**Films that contain sodium, calculated mean nearest-neighbour distance, minimum direct gap and surface energy**

The mean nearest-neighbour distance, minimum direct gap and surface energy of 7 films that contain sodium in this table come from PBEsol calculations in VASP.

| crystal | crystal structure | film | mean nearest-neighbour distance (Å) | minimum direct gap (eV) | surface energy (J/m²) |
|---|---|---|---|---|---|
| K4NaCl5(010) | Immm | 12.3 Å | 3.003 | 4.933 | 0.1 |
| Na2Mg2SbAs(110) | Pmma | 6.7 Å | 2.776 | 0.671 | 0.6 |
| Na2S(001) | Pnma | 16.6 Å | 2.728 | 1.911 | 0.4 |
| NaLuS2(11-20) | R-3m | 5.8 Å | 2.627 | 1.763 | 1.0 |
| Na2MgCl4(100) | Pbam | 10.3 Å | 2.543 | 3.929 | 0.3 |
| NaSnN(11-20) | P6_3mc | 6.6 Å | 2.151 | 0.784 | 0.9 |
| NaIO4(001) | I4_1/a | 11.7 Å | 1.904 | 2.014 | 0.2 |

The minimum direct gap is largest for K4NaCl5(010), at 4.933 eV, and smallest for Na2Mg2SbAs(110), at 0.671 eV. The surface energy and the minimum direct gap tend to move in opposite directions: a higher surface energy mostly comes with a smaller minimum direct gap. Compare NaLuS2(11-20) and Na2Mg2SbAs(110): the surface energy is higher for NaLuS2(11-20) (1.0 J/m², against 0.6 J/m²), but the minimum direct gap is larger (1.763 eV, against 0.671 eV).